Crystals that contain antimony: formation energy and density of states near the Fermi level

This table collects 12 crystals that contain antimony together with their formation energy and density of states near the Fermi level. The values come from calculations with r2SCAN, run in GPAW. Unlike the other columns, the mean atomic mass is not calculated from the crystal structure but from the formula alone.

| crystal | mean atomic mass (u) | formation energy (eV/atom) | DOS within 0.2 eV of the Fermi level (states/eV per atom) |
|---|---|---|---|
| CsSb (P6_3/mmc) | 127.34 | 0.5295 | 4.59 |
| Mg3Sb2As2P2 (Cmm2) | 58.69 | -0.1881 | 0.23 |
| LiCu2Sb2 (I4/mmm) | 75.51 | -0.1000 | 0.21 |
| InNiPdSb (Pmn2_1) | 100.42 | -0.3207 | 0.33 |
| Bi2SbS3 (P-3m1) | 105.98 | -0.0500 | 0.51 |
| BaZnGeSb2 (P-6m2) | 103.77 | -0.3630 | 0.14 |
| Ga4Sb3As (Cmmm) | 89.89 | 0.2349 | 0.48 |
| CuSbTe2 (R3m) | 110.13 | 0.0938 | 0.39 |
| NaSb (P6_3/mmc) | 72.38 | 0.2765 | 0.70 |
| NaHgSb (P4/nmm) | 115.11 | -0.2752 | 0.20 |
| Bi2SbSe3 (P-3m1) | 129.44 | -0.0921 | 0.55 |
| InAu2Sb3 (Imm2) | 145.67 | -0.0296 | 0.42 |

Crystals with a higher density of states near the Fermi level mostly have a higher formation energy as well. Bi2SbSe3 and CuSbTe2 go against this. With 0.55 states/eV per atom, Bi2SbSe3 has the higher density of states near the Fermi level (for CuSbTe2 it is 0.39 states/eV per atom), but the formation energy of Bi2SbSe3, -0.0921 eV/atom, is lower than that of CuSbTe2, 0.0938 eV/atom. The highest density of states near the Fermi level belongs to CsSb (4.59 states/eV per atom), and the lowest to BaZnGeSb2 (0.14 states/eV per atom).